The table below gives the Debye temperature and Young's modulus of 10 crystals of three elements, all calculated with GFN1-xTB in tblite.

| crystal | structure | elastic Debye temperature (K) | Young's modulus (GPa) |
|---|---|---|---|
| Si5SnC6 | R3 | 800.8 | 296.21 |
| Ti3CN2 | C2/m | 732.0 | 302.34 |
| B3AsN2 | Cm | 730.1 | 213.76 |
| TaSi5C6 | P31m | 614.5 | 213.37 |
| TaSi4C5 | Cm | 605.4 | 221.93 |
| Si5Ge6Sn | Pm | 341.9 | 91.58 |
| In8AsP7 | R3 | 260.0 | 70.26 |
| Si3Ge5Sn4 | Cm | 257.8 | 68.31 |
| Si2Ge5Sn3 | R3m | 252.1 | 65.77 |
| In3AsP2 | Cc | 232.1 | 56.90 |

- The Debye temperature ranges from 232.1 K for In3AsP2 up to 800.8 K for Si5SnC6.
- In most cases a higher Debye temperature goes with a higher Young's modulus, although there are exceptions.
- Si5SnC6 has a higher Debye temperature than Ti3CN2 (800.8 K against 732.0 K), but its Young's modulus, 296.21 GPa, is lower than that of Ti3CN2, 302.34 GPa.
- The mean Debye temperature is 688.2 K for the 4 crystals that contain carbon and 345.7 K for all the others.